Below are 9 crystals of space group R3 that contain oxygen. For each one, the table gives effective electron mass and lattice parameter c. The values come from AM05 calculations in SIESTA. These calculations do not show whether all of these crystals can be made. Some exist only on paper.

```
crystal     electron mass (mₑ)   c (Å)
La2YScO6                 1.415  14.482
MgHfBi2O6                0.701  14.324
Li2MoSnO6                0.874  14.278
AlGaIn2O6                0.212  14.088
LaScAlBiO6               1.088  13.787
ScGa3O6                  0.306  13.691
AlGa2InO6                0.233  13.654
YScAl2O6                 0.671  13.538
Cd2SiSnO6                0.194  13.506
```

The lattice parameter c ranges from 13.506 Å for Cd2SiSnO6 to 14.482 Å for La2YScO6. Compare lattice parameter c and effective electron mass. In most cases, the crystal with the larger lattice parameter c also has the larger effective electron mass. AlGaIn2O6 and YScAl2O6 are one exception. The lattice parameter c of AlGaIn2O6 is larger (14.088 Å against 13.538 Å). But its effective electron mass is smaller (0.212 mₑ against 0.671 mₑ).